Listed below are 10 films with (001) faces with their surface energy and mean nearest-neighbour distance, as obtained from PET-OMat-S calculations in UPET.

```
crystal	crystal structure	film	surface energy (J/m²)	mean nearest-neighbour distance (Å)
ZnBi(001)	Pbca	8.5 Å	0.1	2.682
CaMoO4(001)	I4_1/a	8.7 Å	0.4	1.884
InN(001)	rock salt	11.6 Å	0.7	2.333
Mg4Ni3(001)	C2/m	10.7 Å	0.8	2.488
NiSi(001)	P2_13	8.9 Å	0.8	2.324
HfN(001)	rock salt	6.7 Å	1.1	2.230
Ta4N5(001)	I4/m	4.3 Å	1.2	2.121
VO2(001)	P4_2/mnm	7.1 Å	1.5	1.853
Ti2Ag(001)	I4/mmm	18.1 Å	2.5	2.843
NbIrSi(001)	Pnma	14.5 Å	2.6	2.498
```

The largest mean nearest-neighbour distance in the table belongs to Ti2Ag(001) (2.843 Å), the smallest mean nearest-neighbour distance to VO2(001) (1.853 Å). In this set, the mean nearest-neighbour distance shows no clear dependence on the surface energy.